A table of density of states near the Fermi level and Fermi velocity for crystals with the Heusler structure

Using LDA in Elk 10.4.9, we calculated the density of states near the Fermi level and Fermi velocity of 14 crystals with the Heusler structure, and the results are listed below. The structures used here had been relaxed beforehand with a different method, r2SCAN. Mean atomic mass needs no calculation of the crystal. It is fixed by the formula.

| crystal | mean atomic mass (u) | DOS within 0.2 eV of the Fermi level (states/eV per atom) | mean Fermi velocity (×10⁵ m/s) |
|---|---|---|---|
| YInAu2 | 149 | 0.429 | 8.31 |
| LiGa2Pd | 63 | 0.250 | 10.20 |
| ScPd2Sn | 94 | 0.500 | 4.89 |
| LiMg2Tl | 65 | 0.288 | 7.17 |
| LiMg2Hg | 64 | 0.255 | 11.10 |
| LiMg2Zn | 30 | 0.256 | 10.89 |
| LiPd2Si | 62 | 0.423 | 7.58 |
| YCdAu2 | 149 | 0.533 | 7.30 |
| LiMg2Pd | 40 | 0.400 | 8.26 |
| LuPd2Sn | 127 | 0.450 | 5.73 |
| LiPd2Pb | 107 | 0.436 | 7.70 |
| LiPd2Ge | 73 | 0.458 | 6.97 |
| YTlAu2 | 172 | 0.455 | 8.41 |
| TiPd2Sn | 95 | 0.633 | 3.36 |

Of all entries, LiMg2Hg has the highest Fermi velocity at 11.10 ×10⁵ m/s, and TiPd2Sn has the lowest Fermi velocity at 3.36 ×10⁵ m/s. In most cases, the crystals with a higher density of states near the Fermi level show a lower Fermi velocity.

Exceptions exist. For YTlAu2, the density of states near the Fermi level is 0.455 states/eV per atom and the Fermi velocity 8.41 ×10⁵ m/s, for LiMg2Tl they are 0.288 states/eV per atom and 7.17 ×10⁵ m/s, so the density of states near the Fermi level of YTlAu2 is higher while its Fermi velocity is higher. A further exception is YCdAu2 compared with LuPd2Sn. Its density of states near the Fermi level is higher, 0.533 states/eV per atom against 0.450 states/eV per atom, but its Fermi velocity of 7.30 ×10⁵ m/s is higher than the 5.73 ×10⁵ m/s of LuPd2Sn. A mean Fermi velocity of 4.66 ×10⁵ m/s applies to the 3 crystals that contain tin, against 8.54 ×10⁵ m/s for all other entries.